## Computed values: density of states near the Fermi level and Fermi velocity of crystals that contain nitrogen

The table lists the density of states near the Fermi level and Fermi velocity of 14 crystals that contain nitrogen. All values were calculated with PBE in SIESTA 5.4.2. Before these calculations, the structures had been relaxed with PBEsol.

| crystal | structure | DOS within 0.2 eV of the Fermi level (states/eV per atom) | mean Fermi velocity (×10⁵ m/s) |
|---|---|---|---|
| VWN2 | P3m1 | 0.63 | 2.4 |
| TiNbCN | P3m1 | 0.72 | 2.5 |
| ZrMoN2 | P-6m2 | 0.54 | 2.6 |
| NbVN2 | P3m1 | 0.52 | 2.7 |
| TaWN2 | P3m1 | 0.74 | 2.8 |
| HfTiCN | P3m1 | 0.55 | 3.2 |
| NbN | wurtzite | 0.29 | 3.3 |
| HfMoCN | P3m1 | 0.36 | 3.6 |
| ZrMoN2 | R-3m | 0.53 | 4.9 |
| VMoN2 | P-3m1 | 0.47 | 5.0 |
| WMoN2 | Pmm2 | 0.51 | 5.5 |
| NbMoN2 | P-3m1 | 0.38 | 6.2 |
| WMoN2 | P-3m1 | 0.43 | 7.4 |
| Zr2CN | R-3m | 0.25 | 8.3 |

In most pairs of crystals, the one with the higher density of states near the Fermi level has the lower Fermi velocity. WMoN2 (Pmm2) is an exception. Its density of states near the Fermi level is higher than that of NbN, 0.51 states/eV per atom against 0.29 states/eV per atom. Yet its Fermi velocity is higher, 5.5 ×10⁵ m/s against 3.3 ×10⁵ m/s. For TaWN2, the density of states near the Fermi level is 0.74 states/eV per atom. No other crystal here reaches that. At the other end stands Zr2CN, with 0.25 states/eV per atom.

Not every crystal here is known to be makeable. Some exist only on paper. Calculations like these cannot settle that.